Data set: shear modulus, mean nearest-neighbour distance and longitudinal speed of sound of crystals of three elements

Each row of the table corresponds to one of 13 crystals of three elements and gives its shear modulus, mean nearest-neighbour distance and longitudinal speed of sound. The values were calculated with MACE-MPA-0+D3(BJ) using MACE 0.3.16.

| crystal | shear modulus (GPa) | mean nearest-neighbour distance (Å) | longitudinal speed of sound (km/s) |
|---|---|---|---|
| NaLiS2 (P-3m1) | 11.3 | 2.4272 | 4.789 |
| Y4As2Se3 (P-6m2) | 14.9 | 2.8161 | 3.743 |
| LiGaSe2 (I-42d) | 19.0 | 2.4441 | 3.952 |
| KBiS2 (R-3m) | 23.7 | 2.9208 | 3.834 |
| Y4S5O (Cm) | 24.5 | 2.5285 | 5.128 |
| In3As2P (Cmc2_1) | 24.9 | 2.5823 | 4.270 |
| Ga5InAs6 (P3m1) | 30.4 | 2.4756 | 4.550 |
| SiGeO4 (F-43m) | 42.0 | 1.6323 | 8.825 |
| ZrSiSe (P4/nmm) | 99.7 | 2.6796 | 6.529 |
| Ga5BN6 (R3) | 102.3 | 1.7855 | 7.223 |
| LuAl3O6 (R3) | 104.9 | 1.9012 | 7.439 |
| HfGeO4 (Cmmm) | 105.4 | 1.9408 | 6.583 |
| VAlO4 (Cmmm) | 115.0 | 1.8884 | 9.326 |

Of all entries, VAlO4 has the highest shear modulus, at 115.0 GPa, while NaLiS2 has the lowest shear modulus, at 11.3 GPa. A higher shear modulus mostly goes together with a higher longitudinal speed of sound in this set, with some exceptions. Set against NaLiS2, KBiS2 breaks the pattern: with 23.7 GPa its shear modulus is higher than the 11.3 GPa of NaLiS2, but with 3.834 km/s its longitudinal speed of sound is lower than the 4.789 km/s of NaLiS2. Splitting the table into the 3 crystals that contain sulfur and all others gives mean shear moduli of 19.8 GPa and 65.8 GPa, respectively.